# Computed minimum optical phonon frequency, elastic constant C44, elastic constant C33 and density for a set of crystals that contain lanthanum

Here you find 14 crystals that contain lanthanum with their minimum optical phonon frequency, elastic constant C44, elastic constant C33 and density, each calculated with PET-MAD-S 1.6 in UPET.

| crystal | min. optical phonon at Γ (cm⁻¹) | C44 (GPa) | C33 (GPa) | density (g/cm³) |
|---|---|---|---|---|
| LaIr3Pb2 (P6/mmm) | -64 | 49 | 314.35 | 14.8 |
| LaPt2Sn (P4/mmm) | -56 | 5 | 137.52 | 12.6 |
| LaPd2Sn (P4/mmm) | -43 | 7 | 103.27 | 9.1 |
| La2BiTe (I4_1/amd) | 27 | 10 | 116.62 | 7.2 |
| La2Ga4Pd3Ir (P4mm) | 33 | 25 | 145.25 | 9.1 |
| LaYGa4Pt4 (P4mm) | 38 | 28 | 147.01 | 11.3 |
| CsLaMoO5 (P4/nmm) | 41 | 3 | 37.31 | 4.9 |
| La3AgIr8 (R3m) | 44 | 46 | 275.90 | 15.3 |
| La2I3Br3 (P-6) | 59 | 22 | 51.67 | 5.3 |
| LaPdRuSn2 (I-4m2) | 59 | 25 | 119.15 | 8.6 |
| CaLa2Se4 (I-42d) | 68 | 26 | 101.36 | 5.7 |
| LaGaRu (P4/nmm) | 71 | 15 | 39.96 | 7.5 |
| LaAl8Cu4 (I4/mmm) | 93 | 53 | 153.89 | 5.0 |
| Li2La (P6/mmm) | 120 | 9 | 42.18 | 3.2 |

Of all entries, LaAl8Cu4 shows the highest elastic constant C44 (53 GPa) and CsLaMoO5 the lowest (3 GPa). Sort the table by elastic constant C33, and the elastic constant C44 mostly increases along with it.

The tendency breaks for LaPt2Sn and La2I3Br3. With 137.52 GPa against 51.67 GPa, the elastic constant C33 of LaPt2Sn is higher, yet its elastic constant C44 (5 GPa) is lower than that of La2I3Br3 (22 GPa). The mean elastic constant C44 is 40 GPa for the 3 crystals that contain iridium and 18 GPa for the rest. The table reports imaginary phonon frequencies with a minus sign. When a mode has an imaginary frequency, the structure is not stable as given.